## Crystals of three elements: density, volume per atom and density of states near the Fermi level

The density, volume per atom and density of states near the Fermi level given here for 10 crystals of three elements are computed values. They come from LDA calculations carried out with VASP. The mean atomic mass is not a calculated result. It follows directly from the chemical formula.

```
crystal	mean atomic mass (u)	density (g/cm³)	volume per atom (Å³)	DOS within 0.2 eV of the Fermi level (states/eV per atom)
Zr2Hf3N5 (R-3m)	79	11.5	11.3	0.3
ZnNi2Ge (Heusler)	64	9.3	11.4	0.5
TiMoC (I4_1md)	52	7.0	12.4	0.7
TiNbCu4 (F-43m)	66	8.5	12.8	1.6
NiRuGe2 (P2_1/m)	76	9.2	13.7	0.4
Pb2HN (R-3m)	107	10.9	16.3	0.2
LaNiSi (I4_1md)	75	6.5	19.3	0.7
Ga4Te3S3 (Immm)	76	6.0	21.0	0.4
Zn3GeTe (Pmmm)	79	6.3	21.0	0.3
SiPbAs2 (P3m1)	96	6.1	26.2	0.3
```

Volume per atom and density tend to move in opposite directions. Where the volume per atom is larger, the density is usually lower. Compare Pb2HN with TiMoC. The volume per atom is 16.3 Å³ for Pb2HN and 12.4 Å³ for TiMoC. The density, however, is 10.9 g/cm³ for Pb2HN and 7.0 g/cm³ for TiMoC, so that of Pb2HN is higher. Pb2HN has more volume per atom than TiMoC but is still the denser crystal. This follows entirely from its heavier atoms. The mean atomic mass of Pb2HN is 107 u, while that of TiMoC is 52 u. The volume per atom of SiPbAs2 is the largest in this set, at 26.2 Å³. At the other end, Zr2Hf3N5 has a volume per atom of 11.3 Å³.